Computed effective electron mass and shear modulus for a set of crystals that contain cadmium

The data set covers 9 crystals that contain cadmium. For each of them the effective electron mass and shear modulus were calculated in CP2K 2026.2 with PBE+D4, and the results are listed in the table.

```
crystal             electron mass (mₑ)  shear modulus (GPa)
CdSe (zinc blende)               0.054                 13.9
CdSe (wurtzite)                  0.060                 13.3
Cd4Se3S (P-43m)                  0.066                 14.0
Cd2SeS (P-4m2)                   0.081                 14.7
Cd4SeS3 (P-43m)                  0.097                 14.8
CdS (zinc blende)                0.115                 16.0
Li2CdSiSe4 (I-4)                 0.258                 14.8
CaCdBr4 (P2/m)                   0.368                  8.8
CaCdCl4 (P2/m)                   0.478                  9.8
```

Among the crystals listed, the highest shear modulus belongs to CdS (16.0 GPa) and the lowest shear modulus to CaCdBr4 (8.8 GPa). No clear trend connects the effective electron mass with the shear modulus here. Splitting the table into the 4 crystals that contain sulfur and all others gives mean shear moduli of 14.9 GPa and 12.1 GPa, respectively.